# The work function, surface energy and mean nearest-neighbour distance of selected films that contain titanium, as calculated

What follows is a table of work function, surface energy and mean nearest-neighbour distance for 11 films that contain titanium, computed with VASP at the PBEsol level.

| crystal | crystal structure | film | work function (eV) | surface energy (J/m²) | mean nearest-neighbour distance (Å) |
|---|---|---|---|---|---|
| TiTe2(001) | Fd-3m | 10.8 Å | 5.0 | 0.4 | 2.6791 |
| TiTaRu2(110) | Heusler | 6.6 Å | 4.7 | 2.5 | 2.6201 |
| TiSi(10-10) | NiAs type | 5.9 Å | 4.5 | 1.5 | 2.4863 |
| TiNiSn(110) | half-Heusler | 6.2 Å | 4.4 | 2.1 | 2.4840 |
| TiSb2(101) | I4/mcm | 8.7 Å | 4.2 | 1.1 | 2.7764 |
| Ti2SiGe(010) | Cmmm | 8.6 Å | 3.8 | 1.2 | 2.6101 |
| HfTi(100) | C2 | 10.5 Å | 3.8 | 2.2 | 2.7975 |
| HfTiSi4(110) | F222 | 4.2 Å | 3.7 | 2.1 | 2.4551 |
| TiVCN(110) | P4/mmm | 6.2 Å | 3.6 | 1.6 | 2.0177 |
| Hf2TiN3(001) | Immm | 14.0 Å | 3.5 | 3.2 | 2.1468 |
| TiNiGe(100) | Pnma | 9.3 Å | 3.0 | 2.5 | 2.3567 |

In general, the work function follows the mean nearest-neighbour distance: where the mean nearest-neighbour distance is larger, the work function is usually larger too. Set against TiSi(10-10), HfTi(100) breaks the pattern: with 2.7975 Å its mean nearest-neighbour distance is larger than the 2.4863 Å of TiSi(10-10), but with 3.8 eV its work function is smaller than the 4.5 eV of TiSi(10-10).